Distance to the site's neighbours and change in volume per atom of point defects in crystals that contain germanium

Listed below are 7 point defects in crystals that contain germanium with their distance to the site's neighbours and change in volume per atom, each worked out in Quantum ESPRESSO 7.5 with PBEsol.

| crystal | crystal structure | defect | mean distance to neighbours (Å) | change in volume (%) |
|---|---|---|---|---|
| Y4Ge3 | I-43d | 16.7% As | 3.03 | -0.858 |
| Si5Ge | C2/m | As-doped, cell of 36 atoms | 2.44 | 0.179 |
| LaVGe3 | P6_3/mmc | Ba-doped, cell of 30 atoms | 3.19 | 1.203 |
| AlGeP | P3m1 | Sn-doped, cell of 24 atoms | 2.56 | 2.016 |
| Ti3Co3Si2Ge | P-6 | Sb-doped, cell of 27 atoms | 2.63 | 2.675 |
| Ni6SiGe | P4/mmm | 16.7% Al | 2.48 | 4.542 |
| ZrGeO4 | F222 | 25% P, +1.5% biaxial strain in the (110) plane | 2.61 | 10.037 |

The distance to the site's neighbours does not follow the change in volume per atom in any obvious way across this set of crystals. Of all the crystals in the table, ZrGeO4 with 25% P has the largest change in volume per atom at 10.037 %, while Y4Ge3 with 16.7% As has the smallest change in volume per atom at -0.858 %.